**The distance to the site's neighbours and density of states near the Fermi level of point defects in crystals that contain carbon**

For 15 point defects in crystals that contain carbon, we calculated the distance to the site's neighbours and density of states near the Fermi level with PBEsol, using the unnamed code. The results are collected in the table below.

| crystal | crystal structure | defect | mean distance to neighbours (Å) | DOS within 0.4 eV of the Fermi level (states/eV per atom) |
|---|---|---|---|---|
| NbWSi2C4 | P3m1 | N-doped, cell of 32 atoms | 2.04 | 0.347 |
| Ta2Nb2C3 | R3m | Mo-doped, cell of 28 atoms | 2.08 | 0.397 |
| TiW2CN2 | P-6m2 | Mo-doped, cell of 24 atoms | 2.16 | 0.250 |
| Ta6AlSiC4 | P-6m2 | N-doped, cell of 48 atoms | 2.21 | 0.331 |
| Nb2WSi3C6 | P3m1 | As-doped, cell of 48 atoms | 2.23 | 0.293 |
| Ti7WC4 | R3m | Cl-doped, cell of 24 atoms | 2.27 | 0.753 |
| Hf8C5 | R-3m | N-doped, cell of 26 atoms | 2.28 | 0.367 |
| Nb4WCN4 | P3m1 | F-doped, cell of 40 atoms | 2.29 | 0.228 |
| Hf3Nb2C5 | R-3m | 11.1% Sc | 2.30 | 0.278 |
| HfMoCN | P3m1 | Na-doped, cell of 36 atoms | 2.38 | 0.329 |
| HfTi2CN2 | I4/mmm | Se-doped, cell of 30 atoms | 2.46 | 0.319 |
| Zr3Al4C6 | R-3m | 4.17% P | 2.47 | 0.151 |
| Zr2CN | R-3m | Cl-doped, cell of 28 atoms | 2.52 | 0.264 |
| Ta4SiC3 | P6_3/mmc | 25% As | 2.65 | 0.358 |
| GaMo2C | P6_3/mmc | Zn-doped, cell of 32 atoms | 2.89 | 0.567 |

The distance to the site's neighbours and the density of states near the Fermi level do not appear to be related in any systematic way here. Looking at the density of states near the Fermi level, the largest value belongs to Cl-doped Ti7WC4 (0.753 states/eV per atom) and the smallest to Zr3Al4C6 with 4.17% P (0.151 states/eV per atom).